In the table below are the minimum direct gap, density and mean nearest-neighbour distance of 13 crystals that contain oxygen. These values were not taken from elsewhere but calculated by us with vdW-DF-cx in SIESTA 5.4.2. The mean atomic mass in the table is not a result of the calculations but follows directly from the formula.

```
crystal    structure  minimum direct gap (eV)  density (g/cm³)  mean atomic mass (u)  mean nearest-neighbour distance (Å)
SiO2        P4_2/mnm                      5.0            4.168                    20                               1.7811
Mg3ZnO4         Pmm2                      2.8            3.663                    25                               2.0251
TiO2        P4_2/mnm                      1.8            4.250                    27                               1.9500
Si2SnO6         C222                      3.1            3.100                    30                               1.6723
SrO2          I4/mmm                      3.0            4.733                    40                               1.8787
GaInO3            Cm                      1.0            6.315                    47                               1.9844
LaYO3           P3m1                      4.4            6.181                    55                               2.3176
K2PbO3        Cmc2_1                      1.2            4.926                    56                               2.3165
ZrHfO4          R-3m                      3.7            8.496                    56                               2.1900
Sr2HfSnO6       C2/m                      3.8            6.926                    57                               2.1579
KSrHfBiO6      F-43m                      1.0            7.021                    61                               2.2348
Cs2PbO3       Cmc2_1                      1.4            6.429                    87                               2.4109
LaIO          P4/nmm                      3.2            6.091                    94                               2.7498
```

Of all the entries, ZrHfO4 shows the highest density, namely 8.496 g/cm³, and Si2SnO6 the lowest, namely 3.100 g/cm³. There is a general tendency for the density to be higher where the mean atomic mass is higher, even if not every crystal follows it. The comparison between LaIO and ZrHfO4 runs the other way. Although the mean atomic mass of LaIO is higher, at 94 u against 56 u, its density is lower, at 6.091 g/cm³ against 8.496 g/cm³. Although the atoms of LaIO are heavier, it is the less dense of the two because they take up more room, with a volume per atom of 25.6 Å³ against 10.9 Å³ for ZrHfO4. Since density is the mean atomic mass divided by the volume per atom, the larger volume accounts for the result. The density of LaYO3 and of ZrHfO4 differs clearly (6.181 g/cm³ and 8.496 g/cm³) even though their mean atomic mass is nearly identical (55 u and 56 u). For the rest of the table the mean density is 4.986 g/cm³, whereas for the 3 crystals that contain hafnium it is 7.481 g/cm³.